**Crystals that contain hafnium compared by density and elastic constant C11**

For 9 crystals that contain hafnium, the table gives density and elastic constant C11. Everything in it was computed with SevenNet-0 in SevenNet.

```
crystal           structure  density (g/cm³)  C11 (GPa)
HfZnCu2S4             I-42m            5.127      84.03
HfSi2SnO8               I-4            6.678     399.65
Ba2ZrHfO6            P4/mmm            7.033     296.12
SrHfO3     cubic perovskite            7.345     337.01
ZrHf3Se8              P-4m2            7.390     122.70
Zr2HfCN2              P-3m1            8.956     387.80
HfTiTaCo9              P4mm           10.659     217.53
ZrHf2N2                 R3m           11.128     287.54
Hf4C3O                 R-3m           12.870     384.74
```

Hf4C3O has the highest density in the table (12.870 g/cm³), and HfZnCu2S4 has the lowest density (5.127 g/cm³). The elastic constant C11 and the density don't appear to be related in any obvious way here. With 387.80 GPa and 384.74 GPa, Zr2HfCN2 and Hf4C3O are almost level in elastic constant C11. Their density is another matter: 8.956 g/cm³ against 12.870 g/cm³.